A table of elastic constant C44, formation energy and elastic constant C11 for crystals of space group P-43m

The 11 crystals of space group P-43m in the table were treated with PBEsol in VASP, and their elastic constant C44, formation energy and elastic constant C11 are given as calculated.

```
crystal      C44 (GPa)  formation energy (eV/atom)  C11 (GPa)
Na3LiBr4           4.0                       -1.59      17.58
Li3TaS4            3.4                       -1.15      31.78
AlGa3Bi4          27.3                        0.07      61.58
TaCu3Te4          23.5                       -0.22      68.84
Mg3Ag2S4          18.7                       -0.88      78.02
TaCu3S4           19.6                       -0.63     105.07
GaAl3As4          52.0                       -0.40     108.06
Ga4As3P           57.7                       -0.33     115.48
Ti4PdPt3Ge4       83.4                       -0.84     216.11
Ta3SiC4           83.2                        0.14     290.22
Si3SnC4          190.0                        0.07     331.57
```

Ta3SiC4 has the highest formation energy in the table, at 0.14 eV/atom, and Na3LiBr4 the lowest, at -1.59 eV/atom. Ordered by elastic constant C44, the crystals fall roughly into the same order of formation energy. Ti4PdPt3Ge4 is an exception: its elastic constant C44 is higher than that of AlGa3Bi4 (83.4 GPa against 27.3 GPa), yet its formation energy is lower (-0.84 eV/atom against 0.07 eV/atom). The elastic constant C44 is 83.4 GPa for Ti4PdPt3Ge4 and 83.2 GPa for Ta3SiC4, nearly equal, whereas the formation energy is clearly different at -0.84 eV/atom and 0.14 eV/atom respectively.